# Sheets that contain selenium and their minimum direct gap and electron affinity

This table covers minimum direct gap and electron affinity for 9 sheets that contain selenium. The numbers come from calculations. They were run in GPAW 26.7.0 with HSE06@PBE. The crystal structures were relaxed beforehand with rVV10.

```
crystal            form  minimum direct gap (eV)  electron affinity (eV)
PbSeO3         3 layers                     4.06                   2.652
WSe2           5 layers                     2.04                   3.541
MoSe2          2 layers                     1.93                   3.639
GaAsP2Se6  single layer                     1.82                   3.990
Cd2AsPSe6      4 layers                     1.76                   4.675
WMoSe4         2 layers                     1.74                   3.578
GeSe           4 layers                     1.52                   3.502
Sb2Se3         2 layers                     1.38                   4.229
SnSe           2 layers                     1.36                   3.427
```

There is no clear trend between the minimum direct gap and the electron affinity. High and low values are mixed. Among these crystals, PbSeO3 has the largest minimum direct gap. SnSe has the smallest one. Cd2AsPSe6 and WMoSe4 are close in minimum direct gap, with 1.76 eV and 1.74 eV. They differ clearly in electron affinity. The values are 4.675 eV and 3.578 eV.